### Summary: density and elastic constant C44 of crystals of space group R3m

Using UPET with PET-OMat-S, I calculated the density and elastic constant C44 of 12 crystals of space group R3m, and these are the values.

| crystal | density (g/cm³) | C44 (GPa) |
|---|---|---|
| LiSbTe2 | 4.30 | 7 |
| Al3CoNi | 4.84 | 64 |
| Cd2TeS | 5.14 | 9 |
| LuMnCoO4 | 6.77 | 63 |
| Si7Ge2Pb | 4.00 | 30 |
| BeCd4Te4Se | 5.40 | 14 |
| CdNiSe2 | 5.75 | 4 |
| AlGa4As5 | 4.75 | 34 |
| Si2Sn3 | 4.63 | 23 |
| Y2Sc4AlN7 | 4.78 | 122 |
| CoCuPt2 | 15.42 | 60 |
| Li4CuAgBi2 | 6.84 | 13 |

In this table I see no clear relation between the elastic constant C44 and the density. Of all entries, CoCuPt2 shows the highest density, at 15.42 g/cm³, while the lowest density belongs to Si7Ge2Pb, at 4.00 g/cm³. Averaged over the 3 crystals that contain cobalt, the density is 9.01 g/cm³, against 5.07 g/cm³ for the rest.

Some of these crystals exist only on paper, and calculations like these do not tell whether all of them can be made.